For 16 crystals of four elements, the minimum direct gap and density given here come from rev-vdW-DF2 calculations run in VASP.

| crystal | minimum direct gap (eV) | density (g/cm³) |
|---|---|---|
| AlSiPS (P3m1) | 1.979 | 2.31 |
| MoSiN2F4 (Amm2) | 2.359 | 3.12 |
| Ni2P2Se3S3 (R3) | 0.353 | 4.36 |
| Ge2SbAsS5 (P3m1) | 0.503 | 4.37 |
| Cd3Bi2S2Cl8 (C2/m) | 2.725 | 4.65 |
| AgBiP2Se6 (R-3) | 1.187 | 5.55 |
| HfZnGe2O5 (P3m1) | 0.214 | 5.75 |
| TiPbSeC (R3m) | 0.770 | 5.84 |
| Y2GeSb2Te7 (P3m1) | 0.591 | 6.00 |
| InGe2BiTe5 (P3m1) | 0.618 | 6.77 |
| Tl3AsSeS2 (Cm) | 0.892 | 7.13 |
| Sn2Pb2Te3Se (Pm) | 0.512 | 7.19 |
| WMo3Se7S (P3m1) | 0.945 | 7.25 |
| VInPb2O6 (Pmm2) | 1.310 | 7.63 |
| WMo3Te4Se4 (Pm) | 0.911 | 7.81 |
| WMo3Te6Se2 (Cm) | 0.935 | 7.95 |

The minimum direct gaps span 0.214 eV (HfZnGe2O5) to 2.725 eV (Cd3Bi2S2Cl8). The minimum direct gap and the density show no clear relation in this table.

The 4 crystals that contain germanium have a mean minimum direct gap of 0.481 eV, the others one of 1.240 eV. Ge2SbAsS5 and Sn2Pb2Te3Se nearly match in minimum direct gap, at 0.503 eV and 0.512 eV, while their densities of 4.37 g/cm³ and 7.19 g/cm³ are well apart.